Density of states near the Fermi level and Fermi velocity of crystals of space group I4/mmm

We calculate the density of states near the Fermi level and Fermi velocity of 6 crystals of space group I4/mmm. We use PBEsol and run the calculations in Quantum ESPRESSO. The table below shows the results. LDA provides the relaxed structures. The calculations here start from them. The mean atomic mass is not a calculated result. It follows from the formula alone.

```
crystal,mean atomic mass (u),DOS within 0.2 eV of the Fermi level (states/eV per atom),mean Fermi velocity (×10⁵ m/s)
Zr2Zn,82.6,1.13,3.0
Zr2Ag,96.8,0.64,4.2
Zr2Cu,82.0,0.57,4.2
Hf2Cu,140.2,0.48,4.3
Zr2Au,126.5,0.52,4.4
SiGe2,57.8,0.46,12.2
```

As a rule, a higher density of states near the Fermi level comes with a lower Fermi velocity. The rule is a tendency, not a law. An exception is Zr2Au against Hf2Cu. Its density of states near the Fermi level is higher (0.52 states/eV per atom against 0.48 states/eV per atom), yet its Fermi velocity is higher (4.4 ×10⁵ m/s against 4.3 ×10⁵ m/s). Zr2Zn shows the lowest Fermi velocity, 3.0 ×10⁵ m/s. SiGe2 shows the highest, 12.2 ×10⁵ m/s.